### A table of crystals that contain oxygen with their effective hole mass, mean nearest-neighbour distance and density

In this exercise we look at 15 crystals that contain oxygen. For each one, the effective hole mass, mean nearest-neighbour distance and density were calculated with LAK, using VASP.

```
crystal     structure  hole mass (mₑ)  mean nearest-neighbour distance (Å)  density (g/cm³)
TiO2         fluorite             0.6                                 2.10             4.68
SrTiBi2O6         R32             0.6                                 2.08             6.40
LuSiO            R-3m             0.7                                 2.28             7.30
NbBiO4       I4_1/amd             0.7                                 1.96             6.26
LaYH6O6           P-6             1.1                                 1.19             4.07
Ba2TiPbO6       Fm-3m             1.2                                 2.21             7.07
BaSrHfSnO6      F-43m             1.2                                 2.24             7.23
LuNbO4          P-4m2             1.5                                 2.10             7.88
HfTiSn2O8        C2/m             1.7                                 2.02             6.82
Hf2SiGeO8        C2/m             1.8                                 1.87             7.61
KScZr2O6         Amm2             1.9                                 2.10             4.17
ZrHf3O8          C2/m             2.0                                 2.09             8.19
Nb2O5            Pmmn             2.2                                 1.88             4.28
BaSrW2O8          I-4             2.7                                 1.95             6.18
Sn2Bi2O7        Fd-3m             3.5                                 2.14             8.32
```

There is no obvious tendency linking effective hole mass and density among these crystals. Splitting the table helps here. The 4 crystals that contain titanium average 1.0 mₑ in effective hole mass, while the rest average 1.8 mₑ.